Here you find 12 point defects in crystals that contain tungsten with their maximum shift of a host atom, gap between filled and empty levels and outward shift of the neighbours, each calculated with r2SCAN+rVV10 in the unnamed code.

| crystal | crystal structure | defect | max. shift of a host atom (Å) | gap between filled and empty levels (eV) | mean outward shift of neighbours (Å) |
|---|---|---|---|---|---|
| WMoSe4 | P-6m2 | Se vacancy (next to 3 Mo), cell of 23 atoms | 0.05 | 0.29 | -0.043 |
| WMo2Te4Se2 | P-6m2 | Mo-on-W antisite, cell of 36 atoms | 0.01 | 0.58 | 0.004 |
| W3MoTe4Se4 | Pm | Mo-on-W antisite (next to 2 Se, 4 Te and 2 W), cell of 24 atoms | 0.02 | 0.00 | 0.001 |
| WMoTe2Se2 | P3m1 | W vacancy (site 1 of 2), cell of 35 atoms | 0.19 | 0.00 | -0.014 |
| WS2 | P6_3/mmc | W vacancy, cell of 23 atoms | 0.09 | 0.02 | 0.017 |
| WSeS | P6_3mc | Se vacancy, cell of 23 atoms | 0.08 | 0.49 | -0.063 |
| WO3 | P4/nmm | W vacancy, cell of 31 atoms | 0.83 | 0.00 | -0.117 |
| W4Se7S | Pm | Se vacancy (site 5 of 7), cell of 23 atoms | 0.08 | 0.55 | -0.070 |
| W4Te3Se5 | Pm | Se vacancy (site 4 of 5), cell of 23 atoms | 0.14 | 0.58 | -0.090 |
| WMoTe2S2 | P-6m2 | W vacancy, −1.6% biaxial strain in the (0001) plane, cell of 23 atoms | 0.30 | 0.00 | -0.100 |
| W2Mo2Se3S5 | P3m1 | Mo-on-W antisite (next to 3 S and 3 Se), cell of 48 atoms | 0.01 | 0.40 | 0.001 |
| WSe2 | P6_3/mmc | Se vacancy, cell of 23 atoms | 0.09 | 0.64 | -0.077 |

The W vacancy in WS2 has the largest outward shift of the neighbours in the table, 0.017 Å, and the W vacancy in WO3 has the smallest, -0.117 Å. As the outward shift of the neighbours rises, the maximum shift of a host atom tends to fall. The tendency breaks for the W vacancy in WS2 and the Se vacancy in WMoSe4. With 0.017 Å against -0.043 Å, the outward shift of the neighbours of the W vacancy in WS2 is larger, yet its maximum shift of a host atom (0.09 Å) is larger than that of the Se vacancy in WMoSe4 (0.05 Å). If you average the outward shift of the neighbours over the 6 crystals that contain molybdenum, you get -0.025 Å. For the remaining crystals you get -0.067 Å.